## Surface energy and mean nearest-neighbour distance for a set of films with (010) faces

The table below lists the surface energy and mean nearest-neighbour distance of 7 films with (010) faces, all calculated with rigid-ion Morse in LAMMPS 22 Jul 2025.

```
crystal         crystal structure    film  surface energy (J/m²)  mean nearest-neighbour distance (Å)
Al2SiGeO7(010)                 Cm   7.9 Å                   2.41                               1.6963
Li2ZnGeO4(010)               C2/m   4.4 Å                   1.93                               1.8643
ZrGeO4(010)                  Cmmm  10.0 Å                   2.19                               1.9210
MgZn3O4(010)                 Amm2  11.9 Å                   2.84                               1.9307
TiSnO4(010)                  Cmmm  10.0 Å                   1.85                               1.9523
Li2ZrO3(010)                 C2/c   4.5 Å                   3.11                               2.0459
BaSr4O5(010)                 Immm   5.2 Å                   0.57                               2.5880
```

In this table, the mean nearest-neighbour distance and the surface energy show no clear relation to each other.